Computed values of surface energy, ionisation energy and electron affinity for films that contain indium

The 10 films that contain indium in the table below are compared by their surface energy, ionisation energy and electron affinity, which were computed with GPAW at the PBEsol level.

```
crystal,crystal structure,film,surface energy (J/m²),ionisation energy (eV),electron affinity (eV)
In2TeC(11-20),R3m,7.9 Å,0.5,4.9,4.19
GaIn3Sb2As2(010),Cm,6.6 Å,0.5,4.8,4.59
KInTe2(101),I4/mcm,8.3 Å,0.4,4.7,3.43
InN(10-10),wurtzite,12.3 Å,1.4,5.2,4.98
In4AsP3(010),Cm,6.3 Å,0.6,5.4,4.30
In2SbP(11-20),P3m1,8.7 Å,0.4,5.0,3.88
Al2GaIn2As5(010),Cm,6.2 Å,0.7,5.2,4.83
InAs(110),zinc blende,6.4 Å,0.6,4.9,4.57
In2PN(11-20),P3m1,5.7 Å,0.7,5.2,4.63
GaIn4Sb5(100),Imm2,6.8 Å,0.5,4.6,4.51
```

There is a tendency in the table for a higher surface energy to go together with a higher ionisation energy, even if not every crystal fits it. GaIn3Sb2As2(010) does not follow this trend, however: its surface energy is higher than that of In2SbP(11-20) (0.5 J/m² against 0.4 J/m²), yet its ionisation energy, 4.8 eV, is lower than the 5.0 eV of In2SbP(11-20).